# Band gap, layer spacing and net spin moment per atom of sheets that contain oxygen

Below you'll find 8 sheets that contain oxygen with their band gap, layer spacing and net spin moment per atom. These are calculated values. The method was PBE+D3(BJ), run in VASP.

| crystal | form | band gap (eV) | layer spacing (Å) | net moment per atom (μB) |
|---|---|---|---|---|
| CoO2 | parallel, O over Co | 0.000 | 4.4968 | 0.33 |
| CoSO | 3 layers | 0.000 | 4.5474 | 0.12 |
| Mn3CrO8 | 2 layers | 0.000 | 4.5748 | 0.92 |
| FeCoO4 | 2 layers | 0.000 | 4.5838 | 0.50 |
| Mn2FeO6 | 2 layers | 0.000 | 4.6913 | 0.89 |
| MnC2O6 | 2 layers | 1.695 | 4.8967 | 0.33 |
| VBrClO | 2 layers | 0.000 | 6.1796 | 0.25 |
| Ca2FeClO3 | 2 layers | 0.000 | 13.7468 | 0.60 |

I see no clear relation between layer spacing and band gap in this table. The layer spacing of Ca2FeClO3 is the largest here, 13.7468 Å. The layer spacing of CoO2 is the smallest, 4.4968 Å. The 3 crystals that contain iron have a mean layer spacing of 7.6740 Å. The others average 4.9391 Å.